**On the maximum lasting d-shell moment and Sommerfeld coefficient of crystals that contain nickel**

The table below lists the maximum lasting d-shell moment and Sommerfeld coefficient of 15 crystals that contain nickel, which I calculated with PBEsol+DMFT in w2dynamics 1.1.5 on the bands of Quantum ESPRESSO 7.5. Before these calculations, the structures had been relaxed with another method, namely r2SCAN. The calculations assume a paramagnet at 600 K.

```
crystal              max. lasting moment of a d shell (μB)  Sommerfeld coefficient γ (mJ/(K²·mol of atoms))
Ni5SiAs (P4/mmm)                                       0.1                                            1.762
Ni4Ir5 (I4/mmm)                                        0.2                                            5.280
Ni2BC (P2_1/m)                                         0.1                                            1.235
Sc3Al3Ga2Ni (P-62m)                                    0.0                                            0.752
NiCu3Se2S2 (Cmm2)                                      0.2                                            1.923
TaNiSi4 (R-3m)                                         0.0                                            1.208
NiPdGe (P4/nmm)                                        0.0                                            0.403
VGaNi2 (Heusler)                                       0.4                                            2.515
NiPdSi4 (P4/mmm)                                       0.0                                            0.751
Ni7W (Fm-3m)                                           0.5                                            2.865
In3NiAg (P3m1)                                         0.0                                            0.724
Zr6In2Ni (P-62m)                                       0.0                                            3.220
VNi4Mo (Pmmn)                                          0.2                                            2.537
NiB (Cmcm)                                             0.0                                            0.719
InNiAu2 (P4/mmm)                                       0.1                                            2.250
```

As a rough rule, the larger the Sommerfeld coefficient, the larger the maximum lasting d-shell moment, with some exceptions. I would point to Zr6In2Ni and Ni5SiAs as a case that goes against this. Although Zr6In2Ni has the larger Sommerfeld coefficient (3.220 mJ/(K²·mol of atoms), compared with 1.762 mJ/(K²·mol of atoms)), its maximum lasting d-shell moment (0.0 μB) is smaller than that of Ni5SiAs (0.1 μB). I find the largest Sommerfeld coefficient for Ni4Ir5, at 5.280 mJ/(K²·mol of atoms), and the smallest for NiPdGe, at 0.403 mJ/(K²·mol of atoms).